Effective electron mass and mean nearest-neighbour distance for crystals of space group P3m1

This table lists effective electron mass and mean nearest-neighbour distance for 9 crystals of space group P3m1. All values were calculated with PBE+D3(BJ) in VASP.

| crystal | electron mass (mₑ) | mean nearest-neighbour distance (Å) |
|---|---|---|
| Zr2Sn2SeS7 | 0.6 | 2.580 |
| ZrSnSe4 | 0.4 | 2.705 |
| Zr4SeS7 | 0.6 | 2.567 |
| TiSnS4 | 0.8 | 2.497 |
| Ga2In6Se5S3 | 0.1 | 2.569 |
| Mo4SeS7 | 0.6 | 2.410 |
| Cd2BrCl3 | 0.3 | 2.682 |
| AlGaIn2Te4 | 0.5 | 2.701 |
| LiPO2 | 1.2 | 1.810 |

The effective electron mass ranges from 0.1 mₑ for Ga2In6Se5S3 to 1.2 mₑ for LiPO2. A larger mean nearest-neighbour distance tends to go with a smaller effective electron mass.

AlGaIn2Te4 and Ga2In6Se5S3 are one exception to this. The mean nearest-neighbour distance of AlGaIn2Te4 is larger (2.701 Å against 2.569 Å). Its effective electron mass is larger (0.5 mₑ against 0.1 mₑ). Zr2Sn2SeS7 and Ga2In6Se5S3 are close in mean nearest-neighbour distance (2.580 Å and 2.569 Å). They are far apart in effective electron mass (0.6 mₑ and 0.1 mₑ).